**Shear modulus and minimum optical phonon frequency of crystals of space group I-4m2**

We calculate the shear modulus and minimum optical phonon frequency of 11 crystals of space group I-4m2 with SevenNet-l3i5 in SevenNet 0.13.0 and collect the values in the table below.

\begin{tabular}{lrr}
\hline
crystal & shear modulus (GPa) & min. optical phonon at Γ (cm⁻¹) \\
\hline
Hf2TiNbN4 & 104 & 112.6 \\
LuTaSi2O8 & 97 & 128.2 \\
Be4HgTe5 & 20 & 27.0 \\
LaSiGe & 17 & 56.1 \\
AlCoNiCu & 64 & 180.7 \\
Si3Ge5Sn2 & 26 & 45.5 \\
VInSi2O8 & 61 & 135.1 \\
VCoB2 & 126 & 131.0 \\
MgHg2Te2Se & 12 & 24.5 \\
Si9C & 48 & 109.1 \\
AlGa4As4N & 27 & 50.5 \\
\hline
\end{tabular}

In most pairs of crystals, the one with the higher minimum optical phonon frequency also has the higher shear modulus. Compare VInSi2O8 with Hf2TiNbN4: VInSi2O8 has the higher minimum optical phonon frequency (135.1 cm⁻¹ versus 112.6 cm⁻¹) but the lower shear modulus (61 GPa versus 104 GPa). LaSiGe and Si3Ge5Sn2 form one more exception. LaSiGe has the higher minimum optical phonon frequency, 56.1 cm⁻¹ against 45.5 cm⁻¹, but the shear modulus of LaSiGe, at 17 GPa, is lower than the 26 GPa we find for Si3Ge5Sn2.